### Results for crystals that contain hafnium: maximum zone-centre phonon frequency without LO shift, Fermi velocity and density of states near the Fermi level

We ran PBEsol calculations in GPAW for 18 crystals that contain hafnium, and the table gives their maximum zone-centre phonon frequency without LO shift, Fermi velocity and density of states near the Fermi level.

```
crystal     structure  max. phonon at Γ, no LO shift (cm⁻¹)  mean Fermi velocity (×10⁵ m/s)  DOS within 0.2 eV of the Fermi level (states/eV per atom)
HfIn        CsCl type                                149.81                           3.776                                                        1.3
HfCoBi   half-Heusler                                224.20                           1.410                                                        0.9
Hf2GeSn           R3m                                222.06                           4.345                                                        0.5
HfSi        rock salt                                350.41                           4.408                                                        0.3
HfRuSi   half-Heusler                                235.73                           3.044                                                        1.3
ZrHfSiC        P4/mmm                                475.93                           4.217                                                        0.2
HfBe2Co       Heusler                                539.31                           4.325                                                        0.4
HfMoPC           P3m1                                601.97                           3.179                                                        0.5
HfTe2       CdI2 type                                183.62                           5.209                                                        0.3
HfRh3      Cu3Au type                                209.52                           4.236                                                        0.9
HfO         rock salt                                374.30                           7.499                                                        0.5
SrHfP2           R-3m                                328.71                           5.886                                                        0.2
HfSb        CsCl type                                136.17                           4.618                                                        1.0
HfW         CsCl type                                160.87                           5.117                                                        1.5
HfTiC2           R-3m                                709.98                           5.741                                                        0.1
HfCrFe2        P4/mmm                                279.75                           2.121                                                        1.1
ZrHfZn           I4mm                                190.12                           3.429                                                        0.9
HfPb        CsCl type                                119.29                           3.399                                                        1.2
```

The maximum zone-centre phonon frequency without LO shift ranges from 119.29 cm⁻¹ for HfPb up to 709.98 cm⁻¹ for HfTiC2. There is a tendency for the maximum zone-centre phonon frequency without LO shift to be lower in crystals whose density of states near the Fermi level is higher. The tendency does not hold for HfCrFe2 and HfTe2. The density of states near the Fermi level of HfCrFe2 is higher, at 1.1 states/eV per atom against 0.3 states/eV per atom, but its maximum zone-centre phonon frequency without LO shift is higher: 279.75 cm⁻¹ against 183.62 cm⁻¹. For the 3 crystals that contain carbon, the mean maximum zone-centre phonon frequency without LO shift is 595.96 cm⁻¹. For all other crystals it is 246.92 cm⁻¹.